## Point defects in crystals that contain oxygen: calculated maximum atomic spin moment and maximum gap near the Fermi level

Each of the 13 point defects in crystals that contain oxygen in the table was calculated with vdW-DF2 in SIESTA, and the columns give the resulting maximum atomic spin moment and maximum gap near the Fermi level. Before these calculations, all structures had been relaxed with PBEsol.

| crystal | crystal structure | defect | max. spin moment of an atom (μB) | max. gap near the Fermi level (eV) |
|---|---|---|---|---|
| SnC3O8 | C2 | Al-doped, cell of 24 atoms | 0.198 | 2.455 |
| ScGa2InO6 | R3 | Pb-doped, cell of 40 atoms | 0.208 | 1.504 |
| Zn4SiGeO8 | I-4 | Zn vacancy, cell of 27 atoms | 0.285 | 2.646 |
| Sc2SnPbO6 | R3 | Ti-doped, cell of 30 atoms | 0.341 | 0.912 |
| AlBO3 | R-3c | Ge-doped, cell of 40 atoms | 0.403 | 3.407 |
| Ca6PtO8 | Fm-3m | Li interstitial, cell of 31 atoms | 0.483 | 1.295 |
| BaO2 | I4/mmm | Lu-doped, cell of 24 atoms | 0.518 | 1.912 |
| Mg2TiO4 | spinel | 12.5% Cl | 0.546 | 2.803 |
| CdSnO3 | Pnma | Cu-doped, cell of 40 atoms | 0.557 | 0.388 |
| BaNiO3 | P6_3mc | Co-doped, cell of 30 atoms | 0.614 | 0.818 |
| SiGeN2O | Cm | P-doped, cell of 30 atoms | 0.676 | 1.610 |
| Ta2O5 | Cmmm | Mo-doped, cell of 28 atoms | 0.718 | 1.369 |
| ZnSiO3 | C2/m | O interstitial, cell of 31 atoms | 1.248 | 2.663 |

Across the table, knowing the maximum gap near the Fermi level of a crystal says little about its maximum atomic spin moment. The 3 crystals that contain silicon have a mean maximum atomic spin moment of 0.736 μB, the others a mean of 0.459 μB.